Results for crystals of space group Amm2 that contain tin: mean nearest-neighbour distance, maximum zone-centre phonon frequency without LO shift, formation energy and minimum optical phonon frequency

We look at 13 crystals of space group Amm2 that contain tin in this table. The mean nearest-neighbour distance, maximum zone-centre phonon frequency without LO shift, formation energy and minimum optical phonon frequency were calculated with MACE-MPA-0, using MACE 0.3.16.

| crystal | mean nearest-neighbour distance (Å) | max. phonon at Γ, no LO shift (cm⁻¹) | formation energy (eV/atom) | min. optical phonon at Γ (cm⁻¹) |
|---|---|---|---|---|
| Li8TiSnO8 | 1.9338 | 702 | -2.24 | 113.3 |
| Zr2SiSnO8 | 1.9352 | 823 | -2.68 | 88.2 |
| Mn5NiGeSn | 2.5585 | 234 | -0.02 | 68.0 |
| ScNbSn2O6 | 2.0093 | 682 | -2.39 | 55.8 |
| Ni2Cu3AgSn2 | 2.6322 | 197 | -0.01 | 53.1 |
| Ag3Au3Sn2 | 2.9526 | 125 | -0.06 | 31.4 |
| Co3Au3Sn2 | 2.6166 | 215 | 0.15 | 27.5 |
| In5Au3Sn3Sb | 2.9052 | 128 | -0.12 | 17.8 |
| Ni3Au3Sn2 | 2.7090 | 168 | 0.00 | 16.0 |
| ZnCuSn4O10 | 2.0255 | 667 | -1.55 | -34.5 |
| Ca2TiSnO6 | 2.0118 | 765 | -2.75 | -35.3 |
| Ba2CaSn3O9 | 2.2085 | 714 | -2.30 | -123.6 |
| CaGeSnPb5O2 | 2.5478 | 391 | -0.58 | -138.2 |

In most cases a higher maximum zone-centre phonon frequency without LO shift goes with a lower formation energy. Co3Au3Sn2 and Ag3Au3Sn2 break the pattern. Co3Au3Sn2 has the higher maximum zone-centre phonon frequency without LO shift, at 215 cm⁻¹ against 125 cm⁻¹. Its formation energy, 0.15 eV/atom, is higher than the -0.06 eV/atom of Ag3Au3Sn2. Mn5NiGeSn and In5Au3Sn3Sb are another exception. Mn5NiGeSn has the higher maximum zone-centre phonon frequency without LO shift (234 cm⁻¹ against 128 cm⁻¹). Yet its formation energy is higher: -0.02 eV/atom against -0.12 eV/atom. Among the crystals that contain oxygen, 7 in all, the mean formation energy is -2.07 eV/atom. Among the others it is -0.01 eV/atom.

How should we read a negative phonon frequency? By convention it marks an imaginary frequency. So a negative entry in this table means the structure is unstable in its present form.